Maximum atomic spin moment and formation energy of crystals that contain nickel

Using PBE in the unnamed plane-wave code, we calculated the maximum atomic spin moment and formation energy of 6 crystals that contain nickel, and the results are listed below. For mean atomic mass, the formula is all that is needed, so this column is not a calculated property.

| crystal | structure | max. spin moment of an atom (μB) | mean atomic mass (u) | formation energy (eV/atom) |
|---|---|---|---|---|
| AlNi3 | P-3m1 | 0.4 | 51 | -0.1582 |
| Fe3CoNi2 | C2/m | 2.6 | 57 | -0.0286 |
| Fe3NiPt | P2/c | 2.8 | 84 | -0.0594 |
| Ga3Fe3Co4Ni2 | P-3m1 | 2.8 | 61 | -0.2103 |
| MnCoNi3Pt3 | P-4m2 | 3.6 | 109 | -0.1674 |
| GdNi2Ge2 | I4/mmm | 7.0 | 84 | -0.6890 |

On the whole, maximum atomic spin moment and mean atomic mass go together here: where the maximum atomic spin moment is larger, the mean atomic mass is usually higher too. Exceptions exist. For GdNi2Ge2, the maximum atomic spin moment is 7.0 μB and the mean atomic mass 84 u, for MnCoNi3Pt3 they are 3.6 μB and 109 u, so the maximum atomic spin moment of GdNi2Ge2 is larger while its mean atomic mass is lower.